For this table we took 10 silicon-doped crystals and ran PBEsol calculations in VASP to get their density of states near the Fermi level, distance to the site's neighbours, change in volume per atom and substitution energy.

```
crystal    crystal structure                      defect  DOS within 0.4 eV of the Fermi level (states/eV per atom)  mean distance to neighbours (Å)  change in volume (%)  substitution energy (eV)
Au2PbP2                 Cmcm  Si-doped, cell of 30 atoms                                                      0.304                            3.049                  -1.4                       1.1
BaAl4                 I4/mmm  Si-doped, cell of 25 atoms                                                      0.319                            2.616                  -0.9                      -0.1
In2Au           antifluorite  Si-doped, cell of 24 atoms                                                      0.323                            2.661                  -1.4                       0.8
Cr2AlC              P6_3/mmc  Si-doped, cell of 32 atoms                                                      0.861                            2.691                  -0.8                       0.0
HfNbC2                 P-6m2  Si-doped, cell of 36 atoms                                                      0.379                            2.456                   2.8                       1.7
Sb                      R-3m  Si-doped, cell of 32 atoms                                                      0.278                            2.944                  -1.3                       0.6
AlRu               CsCl type  Si-doped, cell of 32 atoms                                                      0.725                            2.520                  -0.5                      -0.6
Al2Ga2PN3               P3m1  Si-doped, cell of 32 atoms                                                      0.094                            2.338                  -0.2                       1.4
GaInSbAs                P3m1  Si-doped, cell of 36 atoms                                                      0.184                            2.531                   0.2                       1.1
Sc2Al               P6_3/mmc  Si-doped, cell of 36 atoms                                                      1.131                            3.012                  -0.9                      -0.7
```

For distance to the site's neighbours, the range ran from 2.338 Å for Si-doped Al2Ga2PN3 up to 3.049 Å for Si-doped Au2PbP2. On the whole, change in volume per atom and distance to the site's neighbours pulled in opposite directions here. Where the change in volume per atom was larger, the distance to the site's neighbours was mostly smaller. Take Si-doped Sc2Al and Si-doped In2Au. Si-doped Sc2Al had a larger change in volume per atom (-0.9 % vs. -1.4 %) but a larger distance to the site's neighbours (3.012 Å vs. 2.661 Å), which went against the trend.

We treated the defects as neutral. Their energies assumed that atoms were exchanged with the pure elements.